Below are 14 films that contain titanium with their density of states near the Fermi level and work function. I computed every value in GPAW at the LDA level. The structures used here had already been relaxed with PBE.

```
crystal          crystal structure                     film  DOS within 0.2 eV of the Fermi level (states/eV per atom)  work function (eV)
Ti2NbN3(010)                  Immm                    8.6 Å                                                       0.53               3.341
Ti2NiPtSi4(010)                  –  13 Å, Ni at the surface                                                       0.58               4.896
TiRe(010)                        –   9 Å, Ti at the surface                                                       1.20               5.026
TiGe2(100)                    Fddd                    5.1 Å                                                       0.51               4.871
Ti2Ru2SiC(001)                   –    7 Å, C at the surface                                                       0.71               3.482
TiAl(10-10)                  P-3m1                   10.2 Å                                                       1.03               4.217
TiPtSiGe(100)               Pmn2_1                    5.5 Å                                                       0.84               4.617
HfTiRe2(010)                     –   9 Å, Hf at the surface                                                       1.08               4.661
TiPtSi2(100)                Pmn2_1                    8.1 Å                                                       0.49               4.672
TiSiGe(001)                   C2/c                   10.9 Å                                                       0.70               4.188
Ti2PtRu2Si(001)                  –   7 Å, Pt at the surface                                                       0.70               4.625
TiCu2Mo(010)                Pmn2_1                    9.6 Å                                                       0.89               4.425
HfTiSi2(010)                Pmc2_1                    5.1 Å                                                       1.13               4.354
HfTiN(100)                  Pmn2_1                    7.9 Å                                                       0.85               3.475
```

The work function and the density of states near the Fermi level do not follow each other in any clear way here. TiPtSiGe(100) and TiPtSi2(100) show how far apart the density of states near the Fermi level can be at nearly equal work function: 4.617 eV and 4.672 eV for the work function, 0.84 states/eV per atom and 0.49 states/eV per atom for the density of states near the Fermi level.